We run ABINIT with LDA on 11 crystals that contain tungsten and report their calculated mean nearest-neighbour distance and density of states near the Fermi level in the table. Unlike the other columns, the mean atomic mass depends only on the formula.

```
crystal     structure  mean nearest-neighbour distance (Å)  DOS within 0.2 eV of the Fermi level (states/eV per atom)  mean atomic mass (u)
TiWN2           P-6m2                                 2.12                                                      0.236                    65
WN          NiAs type                                 2.16                                                      0.381                    99
WC            WC type                                 2.18                                                      0.147                    98
WMoC2           P-3m1                                 2.18                                                      0.326                    76
WB            WC type                                 2.25                                                      0.835                    97
WP            WC type                                 2.43                                                      0.369                   107
WSi           WC type                                 2.49                                                      0.322                   106
VWSi     half-Heusler                                 2.51                                                      0.897                    88
WGe2           I4/mmm                                 2.66                                                      0.280                   110
TaW3             Cmmm                                 2.71                                                      0.382                   183
NbWMo2        Heusler                                 2.73                                                      0.495                   117
```

At 2.73 Å, the mean nearest-neighbour distance of NbWMo2 exceeds that of every other crystal here, and at 2.12 Å, the mean nearest-neighbour distance of TiWN2 falls below all the rest. Crystals with a larger mean nearest-neighbour distance mostly have a higher mean atomic mass as well. VWSi and WN run against this tendency: VWSi has the larger mean nearest-neighbour distance of the two (2.51 Å against 2.16 Å), yet its mean atomic mass, 88 u, is lower than that of WN, 99 u. The mean nearest-neighbour distance barely separates TaW3 (2.71 Å) from NbWMo2 (2.73 Å), yet their mean atomic mass differs clearly, at 183 u and 117 u.